## Calculated formation energy, entropy at 298 K and heat capacity at 300 K of crystals of two elements

Using VASP 6.6.1, PBEsol calculations were carried out for 12 crystals of two elements. The table holds their calculated formation energy, entropy at 298 K and heat capacity at 300 K.

```
crystal  structure  formation energy (eV/atom)  entropy at 298 K (J/(K·mol of atoms))  isobaric heat capacity at 300 K (J/(K·mol of atoms))
TiSi2         Cmcm                      -0.672                                     20                                                  21.5
Al3Ru2      I4/mmm                      -0.679                                     23                                                  22.2
AlMo3        Pm-3n                      -0.243                                     25                                                  22.8
AlRu         P2_13                      -0.454                                     26                                                  22.9
Cr3W         Fm-3m                       0.066                                     25                                                  23.1
BaSi2    CdI2 type                      -0.435                                     32                                                  23.2
TaMo     CsCl type                      -0.191                                     32                                                  24.1
HgF2      fluorite                      -1.414                                     34                                                  24.3
CaPd5       P6/mmm                      -0.335                                     38                                                  24.8
PdSb     NiAs type                      -0.459                                     42                                                  25.1
RbF      rock salt                      -2.678                                     40                                                  25.2
LaHg2       P6/mmm                      -0.592                                     53                                                  26.2
```

No clear relation between the entropy at 298 K and the formation energy appeared in this table. Of all entries, Cr3W gave the highest formation energy (0.066 eV/atom) and RbF the lowest (-2.678 eV/atom).